Band gap, electron affinity and mean nearest-neighbour distance of films with (100) faces that contain sulfur

Calculated values (PBEsol, the unnamed code) of the band gap, electron affinity and mean nearest-neighbour distance are listed for 9 films with (100) faces that contain sulfur.

| crystal | crystal structure | film | band gap (eV) | electron affinity (eV) | mean nearest-neighbour distance (Å) |
|---|---|---|---|---|---|
| Y10S2O13(100) | – | 11 Å, S at the surface | 2.20 | 3.19 | 2.2303 |
| Zn5Te2S3(100) | C2 | 4.5 Å | 2.14 | 3.76 | 2.2880 |
| Lu4S5O(100) | C2 | 4.9 Å | 2.09 | 3.29 | 2.4395 |
| Ag2GeTeS2(100) | Imm2 | 4.1 Å | 1.15 | 4.03 | 2.3069 |
| InAg2BS4(100) | I-4 | 8.3 Å | 1.12 | 4.47 | 2.1016 |
| CdHgS2(100) | Pna2_1 | 10.8 Å | 0.93 | 4.79 | 2.4684 |
| Ag2S3(100) | Fdd2 | 12.0 Å | 0.91 | 4.50 | 2.2137 |
| Ag3AsS4(100) | Pmn2_1 | 11.6 Å | 0.90 | 4.73 | 2.2919 |
| CuBiS2(100) | Pnma | 12.3 Å | 0.34 | 4.20 | 2.3599 |

The largest electron affinity belongs to CdHgS2(100), at 4.79 eV. The smallest belongs to Y10S2O13(100), at 3.19 eV. Band gap and electron affinity mostly run opposite: a larger band gap usually means a smaller electron affinity. An exception: the band gap of CdHgS2(100) is larger than that of CuBiS2(100) (0.93 eV against 0.34 eV), but its electron affinity is larger (4.79 eV against 4.20 eV). Average electron affinity of the 4 crystals that contain silver: 4.43 eV. Of the others: 3.85 eV.